For 11 crystals of four elements, the minimum direct gap and density were computed with PBEsol, using VASP 6.6.1. The results are given in the table.

| crystal | structure | minimum direct gap (eV) | density (g/cm³) |
|---|---|---|---|
| NaLiB2H8 | Amm2 | 6.452 | 0.96 |
| K3Li3AsP | R3m | 1.224 | 1.89 |
| KLiH2Se2 | P-4m2 | 2.328 | 2.61 |
| Sc2Al2GaAs5 | Imm2 | 0.981 | 3.96 |
| KYTi2O6 | I-42m | 2.077 | 4.70 |
| AlGa6As5P2 | R3m | 0.752 | 4.76 |
| Ga6Sb2As3P | P1 | 0.202 | 5.29 |
| Zn2CdTe2S | Cm | 0.671 | 5.52 |
| CsRbPtI6 | F-43m | 0.336 | 5.53 |
| Cd5HgTe5S | Cm | 0.280 | 6.09 |
| TiMnAlPt | F-43m | 0.243 | 10.09 |

The density and the minimum direct gap tend to move in opposite directions here: a higher density usually comes with a smaller minimum direct gap. The trend does not hold for CsRbPtI6 and Ga6Sb2As3P. The density is 5.53 g/cm³ for CsRbPtI6 and 5.29 g/cm³ for Ga6Sb2As3P, while the minimum direct gap is 0.336 eV and 0.202 eV respectively, so the minimum direct gap of CsRbPtI6 is larger. The mean minimum direct gap is 3.335 eV for the 3 crystals that contain lithium and 0.693 eV for all others.